## The band gap, mean nearest-neighbour distance and density of crystals that contain yttrium from calculation

I calculated the band gap, mean nearest-neighbour distance and density of 12 crystals that contain yttrium with optB88-vdW, using SIESTA 5.4.2, and collect the results in the table below.

```
crystal    structure  band gap (eV)  mean nearest-neighbour distance (Å)  density (g/cm³)
YCI             C2/m            0.0                               2.2679              5.1
YRu2ReSi2       Cmmm            0.0                               2.5707              8.9
YOs2ReSi2       Cmmm            0.0                               2.5825             11.8
Y2Mg3Cd5        Amm2            0.0                               2.8287              5.6
SrYPb6         Fm-3m            0.0                               3.5191              9.6
YGaIn2N4          Pm            0.6                               2.1035              5.9
Y2TiPbO6         R32            1.4                               2.0521              5.8
RbYS2           R-3m            2.2                               2.9072              3.6
LaYAl2O6       P-3m1            3.4                               1.9676              4.8
YAlO3       P6_3/mmc            3.6                               1.9524              4.5
LuYO3           P3m1            4.2                               2.2550              7.8
YAlO3           R-3c            5.0                               1.9778              5.2
```

The mean nearest-neighbour distance and the band gap broadly run against each other in this table. A larger mean nearest-neighbour distance usually comes with a smaller band gap. The trend breaks down for RbYS2 relative to YCI. Its mean nearest-neighbour distance is larger, at 2.9072 Å against 2.2679 Å, but its band gap is larger, at 2.2 eV against 0.0 eV.

These calculations leave open whether each crystal can be made. Some of the structures exist only on paper.